**Computed volume per atom, formation energy and density for crystals of space group R-3m that contain indium**

Here we have 11 crystals of space group R-3m that contain indium, and for each one the table lists the volume per atom, formation energy and density, all calculated with SevenNet-l3i5 in SevenNet 0.13.0. Whether all of these crystals can be made is not something these calculations show, and some are known only on paper.

```
crystal      volume per atom (Å³)  formation energy (eV/atom)  density (g/cm³)
Mg2Al3InO8                 10.620                      -2.653            4.159
Cs4NbInBr12                40.706                      -1.430            3.849
Y2Hf2InN5                  14.279                      -1.396            8.369
KInO2                      17.491                      -1.309            4.413
LiInTe2                    27.848                      -0.529            5.619
Mg2InN                     17.534                      -0.437            4.201
InCuSe2                    20.692                      -0.271            6.747
InAu3O2                    18.128                      -0.243           11.262
InAuTe2                    27.463                      -0.153            8.570
In2Cu3Rh3                  15.286                      -0.077            9.899
NbIn                       20.523                       0.162            8.403
```

Of all the crystals here, InAu3O2 gives the highest density, 11.262 g/cm³, and Cs4NbInBr12 the lowest density, 3.849 g/cm³. Most of the time, the crystal with the higher formation energy is also the one with the higher density. Take Mg2InN and Y2Hf2InN5, though. The formation energy of Mg2InN is higher, -0.437 eV/atom to -1.396 eV/atom, but its density, at 4.201 g/cm³, is lower than the 8.369 g/cm³ of Y2Hf2InN5. If you put NbIn next to InAu3O2, you see the tendency fail again. The formation energy of NbIn is higher (0.162 eV/atom against -0.243 eV/atom), but its density (8.403 g/cm³) is lower than that of InAu3O2 (11.262 g/cm³).